## Band gaps of crystals that contain iodine

For 7 crystals that contain iodine, the table gives the band gaps as calculated with LDA in GPAW. We take the structures from an earlier relaxation with r2SCAN. Unlike the other values, the mean atomic mass follows directly from the formula.

| crystal | structure | band gap (eV) | mean atomic mass (u) |
|---|---|---|---|
| AgBiI4 | Imma | 0.66 | 137 |
| LiBiI4 | Imma | 1.52 | 121 |
| LiI | rock salt | 4.03 | 67 |
| CsGeI3 | cubic perovskite | 0.52 | 117 |
| RbGeI3 | cubic perovskite | 0.44 | 108 |
| Bi2Se2IBr | Pmn2_1 | 1.32 | 130 |
| Cs2PdI6 | I4/mmm | 0.45 | 126 |

Sorting by band gap does not bring the mean atomic mass values into any clear order. At the top of the range for band gap stands LiI with 4.03 eV. At the bottom stands RbGeI3 with 0.44 eV.